Maximum gap near the Fermi level, distance to the site's neighbours, substitution energy and change in volume per atom across a set of zinc-doped crystals

Here we look at 13 zinc-doped crystals. For each one, the maximum gap near the Fermi level, distance to the site's neighbours, substitution energy and change in volume per atom were computed with PBEsol, using the unnamed code, and the results are collected in the table.

```
crystal    crystal structure                      defect  max. gap near the Fermi level (eV)  mean distance to neighbours (Å)  substitution energy (eV)  change in volume (%)
GaAlAs2                   Cm  Zn-doped, cell of 36 atoms                                1.04                            2.429                      0.87                 -0.20
ZrO2                P4_2/nmc  Zn-doped, cell of 24 atoms                                3.79                            1.977                     10.42                 -0.41
LiCl               rock salt  Zn-doped, cell of 54 atoms                                3.66                            2.669                      3.94                  1.66
AlIn3N4                   Pm  Zn-doped, cell of 32 atoms                                0.37                            2.070                      3.94                  0.82
Al4Ga3P7                 R3m  Zn-doped, cell of 42 atoms                                1.15                            2.349                      1.07                 -0.18
AlAgO2                  R-3m  Zn-doped, cell of 28 atoms                                1.58                            2.062                      5.27                  1.28
GaCuTe2                I-42d  Zn-doped, cell of 32 atoms                                0.40                            2.615                      0.03                 -0.50
CaF2                fluorite  Zn-doped, cell of 24 atoms                                6.30                            2.284                      5.53                 -1.07
LiAlO2              P4_12_12  Zn-doped, cell of 32 atoms                                3.87                            2.075                      3.97                  2.91
AlAgHg2S4              I-42m  Zn-doped, cell of 40 atoms                                0.46                            2.370                     -0.35                  0.09
CdSiP2                 I-42d  Zn-doped, cell of 32 atoms                                1.29                            2.332                      1.76                  0.62
Al4Bi2O9                Pbam  Zn-doped, cell of 30 atoms                                2.58                            2.047                      6.03                  1.91
CdGeP2                 I-42d  Zn-doped, cell of 32 atoms                                0.82                            2.336                      1.11                 -0.21
```

As a rough rule, crystals with a higher substitution energy also tend to have a larger maximum gap near the Fermi level. Not every pair follows this rule. Zn-doped AlIn3N4 has a higher substitution energy than Zn-doped GaAlAs2 (3.94 eV against 0.87 eV), yet its maximum gap near the Fermi level is smaller: 0.37 eV against 1.04 eV. We can also point to Zn-doped Al4Bi2O9 and Zn-doped LiAlO2 as an exception. The values of substitution energy are 6.03 eV and 3.97 eV, so Zn-doped Al4Bi2O9 has the higher substitution energy. Its maximum gap near the Fermi level, though, is smaller than that of Zn-doped LiAlO2, with 2.58 eV against 3.87 eV. A close match in substitution energy does not mean a close match in maximum gap near the Fermi level. With 3.94 eV and 3.97 eV, Zn-doped AlIn3N4 and Zn-doped LiAlO2 are nearly equal in substitution energy, yet their maximum gap near the Fermi level is 0.37 eV and 3.87 eV. If we take only the crystals that contain gallium, there are 3 of them, and their mean maximum gap near the Fermi level is 0.86 eV. The remaining ones come to 2.47 eV. The largest maximum gap near the Fermi level belongs to Zn-doped CaF2 (6.30 eV), the smallest to Zn-doped AlIn3N4 (0.37 eV). The defects here are neutral, and their energies are for atoms exchanged with the pure elements.